Computed electron affinity and surface energy of selected films with (001) faces

For 10 films with (001) faces, the electron affinity and surface energy were calculated with LDA, using SIESTA 5.4.2, and are listed in the table.

| crystal | crystal structure | film | electron affinity (eV) | surface energy (J/m²) |
|---|---|---|---|---|
| SrF2(001) | Pnma | 7.4 Å | 0.4 | 0.9 |
| MgO(001) | rock salt | 12.6 Å | 1.3 | 1.3 |
| TaNO(001) | P2_1/c | 5.1 Å | 5.2 | 2.1 |
| TiO2(001) | Pbcn | 9.8 Å | 4.7 | 1.5 |
| NbInO4(001) | P2/c | 10.3 Å | 4.4 | 1.6 |
| SrWO4(001) | I4_1/a | 5.9 Å | 2.7 | 0.6 |
| MgF2(001) | rutile | 13.8 Å | 1.6 | 1.4 |
| SiO2(001) | P4_12_12 | 5.2 Å | 4.7 | 2.4 |
| SnO2(001) | rutile | 4.8 Å | 6.1 | 2.4 |
| ZrTiO4(001) | I4_1/a | 5.2 Å | 4.3 | 1.4 |

In most cases, a crystal whose electron affinity is larger also has a higher surface energy. Compare SrWO4(001) with MgO(001): the electron affinity is 2.7 eV for SrWO4(001) and 1.3 eV for MgO(001), so SrWO4(001) has the larger electron affinity. Its surface energy, however, is lower, 0.6 J/m² against 1.3 J/m².